# Comparison of minimum optical phonon frequency, density of states near the Fermi level and maximum zone-centre phonon frequency without LO shift across crystals that contain tantalum

The table below lists the minimum optical phonon frequency, density of states near the Fermi level and maximum zone-centre phonon frequency without LO shift of 7 crystals that contain tantalum, as calculated with PBEsol in the unnamed plane-wave code.

```json
[
  {"crystal": "TaNb4C2N3", "structure": "P-6m2", "min. optical phonon at Γ (cm⁻¹)": 86.99, "DOS within 0.2 eV of the Fermi level (states/eV per atom)": 0.430, "max. phonon at Γ, no LO shift (cm⁻¹)": 697.9},
  {"crystal": "Ta3Mo2", "structure": "I4/mmm", "min. optical phonon at Γ (cm⁻¹)": 70.70, "DOS within 0.2 eV of the Fermi level (states/eV per atom)": 0.877, "max. phonon at Γ, no LO shift (cm⁻¹)": 232.8},
  {"crystal": "TaRu3Si2", "structure": "P4/mmm", "min. optical phonon at Γ (cm⁻¹)": 42.29, "DOS within 0.2 eV of the Fermi level (states/eV per atom)": 0.547, "max. phonon at Γ, no LO shift (cm⁻¹)": 419.1},
  {"crystal": "TaCrN2", "structure": "I4mm", "min. optical phonon at Γ (cm⁻¹)": 145.77, "DOS within 0.2 eV of the Fermi level (states/eV per atom)": 0.616, "max. phonon at Γ, no LO shift (cm⁻¹)": 653.8},
  {"crystal": "TaNbN2", "structure": "Cm", "min. optical phonon at Γ (cm⁻¹)": 169.35, "DOS within 0.2 eV of the Fermi level (states/eV per atom)": 0.254, "max. phonon at Γ, no LO shift (cm⁻¹)": 610.0},
  {"crystal": "TaAlNiRu", "structure": "P4mm", "min. optical phonon at Γ (cm⁻¹)": 134.42, "DOS within 0.2 eV of the Fermi level (states/eV per atom)": 0.840, "max. phonon at Γ, no LO shift (cm⁻¹)": 328.2},
  {"crystal": "TaCr3CN3", "structure": "P3m1", "min. optical phonon at Γ (cm⁻¹)": 148.37, "DOS within 0.2 eV of the Fermi level (states/eV per atom)": 0.411, "max. phonon at Γ, no LO shift (cm⁻¹)": 750.5}
]
```

Of the crystals listed, Ta3Mo2 has the highest density of states near the Fermi level (0.877 states/eV per atom), while TaNbN2 has the lowest density of states near the Fermi level (0.254 states/eV per atom). The density of states near the Fermi level and the maximum zone-centre phonon frequency without LO shift are seen to move in opposite directions in most cases, so that crystals with a higher density of states near the Fermi level tend to show a lower maximum zone-centre phonon frequency without LO shift. The trend does not hold for TaNb4C2N3 and TaNbN2: although TaNb4C2N3 has the higher density of states near the Fermi level of the two (0.430 states/eV per atom against 0.254 states/eV per atom), its maximum zone-centre phonon frequency without LO shift of 697.9 cm⁻¹ is higher than the 610.0 cm⁻¹ of TaNbN2. For the 4 crystals that contain nitrogen, the density of states near the Fermi level averages 0.428 states/eV per atom. The remaining crystals average 0.755 states/eV per atom.